Computed change in volume per atom, density of states near the Fermi level and distance to the site's neighbours for point defects in crystals that contain strontium

For 8 point defects in crystals that contain strontium, the change in volume per atom, density of states near the Fermi level and distance to the site's neighbours were calculated with PBE using SIESTA 5.4.2 and are given below.

```
crystal,crystal structure,defect,change in volume (%),DOS within 0.4 eV of the Fermi level (states/eV per atom),mean distance to neighbours (Å)
BaSrNb2O6,P4/mmm,8.33% N,0.1,0.23,1.998
SrIr2,I4_1/amd,"25% La, −1% biaxial strain in the (001) plane",-0.3,0.86,3.220
Sr4LiMg,I422,"Cu-doped, cell of 24 atoms",-2.5,0.98,3.503
SrPd2,cubic Laves,12.5% Ba,0.8,0.41,3.351
SrCu2Sb2,P4/nmm,25% Au,4.0,0.27,2.888
SrN2,I4/mmm,"O-doped, cell of 24 atoms",0.0,0.56,1.465
SrAg5,P6/mmm,16.7% K,0.2,0.36,3.601
Sr2HfRuO6,I4/m,16.7% N,1.1,0.38,2.009
```

In this set, BaSrNb2O6 with 8.33% N has the lowest density of states near the Fermi level, 0.23 states/eV per atom, and Cu-doped Sr4LiMg the highest, 0.98 states/eV per atom. Crystals with a larger change in volume per atom mostly have a lower density of states near the Fermi level. Sr2HfRuO6 with 16.7% N does not follow this tendency: its change in volume per atom is larger than that of BaSrNb2O6 with 8.33% N (1.1 % compared with 0.1 %), yet its density of states near the Fermi level is higher (0.38 states/eV per atom compared with 0.23 states/eV per atom).